Results for crystals of the NiAs type that contain sulfur: formation energy and lattice parameter a

Calculations with r2SCAN in VASP 6.6.1 give the formation energy and lattice parameter a of 11 crystals of the NiAs type that contain sulfur. The table collects the results. The mean atomic mass depends only on the formula. It is therefore not an outcome of the calculations.

| crystal | formation energy (eV/atom) | mean atomic mass (u) | a (Å) |
|---|---|---|---|
| ZnS | −0.643 | 48.72 | 3.59 |
| ZrS | −1.766 | 61.64 | 3.40 |
| InS | −0.487 | 73.44 | 3.84 |
| GeS | −0.045 | 52.34 | 3.73 |
| LuS | −2.030 | 103.52 | 3.67 |
| TiS | −1.590 | 39.96 | 3.27 |
| CoS | −0.330 | 45.50 | 3.30 |
| TaS | −0.778 | 106.50 | 3.25 |
| KS | −0.479 | 35.58 | 3.78 |
| BeS | −0.655 | 20.54 | 3.30 |
| BaS | −2.329 | 84.70 | 4.44 |

At the top of the range lies BaS, with a lattice parameter a of 4.44 Å. At the bottom lies TaS, with 3.25 Å. Knowing the lattice parameter a of a crystal in this table does not tell us much about its mean atomic mass. A similar lattice parameter a does not imply a similar mean atomic mass. For TiS the values are 3.27 Å and 39.96 u. For TaS they are 3.25 Å and 106.50 u.